Computed values for crystals that contain tin: maximum zone-centre phonon frequency without LO shift, elastic constant C33 and density

For 11 crystals that contain tin, the maximum zone-centre phonon frequency without LO shift, elastic constant C33 and density were calculated with PET-OMat-S using UPET, and the results are collected in the following table. Unlike the other columns, the mean atomic mass is not calculated but is fixed by the chemical formula.

```
crystal             max. phonon at Γ, no LO shift (cm⁻¹)  C33 (GPa)  mean atomic mass (u)  density (g/cm³)
InCuSn2 (P-3m1)                                   153.86         41                 103.9            7.058
Y2InPdSn4 (P4/mmm)                                185.32         89                 109.2            7.524
Ge2SnPb (P3m1)                                    209.88         79                 117.8            6.166
Nb4Sn3 (I4/mmm)                                   211.43        213                 104.0            8.668
InNiAuSn (P3m1)                                   214.00        169                 122.3           10.066
NiCu2AuSn2 (I4mm)                                 217.24        128                 103.4           10.160
ZrSnSe4 (P-4m2)                                   218.02         61                  87.6            5.639
Co7Au2Sn3 (P3m1)                                  249.61        121                  96.9           10.845
LaRu3Sn2 (P6/mmm)                                 255.19        261                 113.3            9.257
Mn6InSn (P-6m2)                                   258.15        259                  70.4            8.297
Li2WSnS6 (R3)                                     419.05         24                  50.9            3.807
```

The values of elastic constant C33 span the interval between Li2WSnS6, at 24 GPa, and LaRu3Sn2, at 261 GPa. Crystals with a higher elastic constant C33 tend to have a higher density as well, although the relation is not strict. Not every pair follows this rule. With 259 GPa against 121 GPa, Mn6InSn has a higher elastic constant C33 than Co7Au2Sn3, but its density is lower: 8.297 g/cm³ compared with 10.845 g/cm³.

Calculations of this kind do not show whether all of these crystals can be made, and some of them exist only on paper.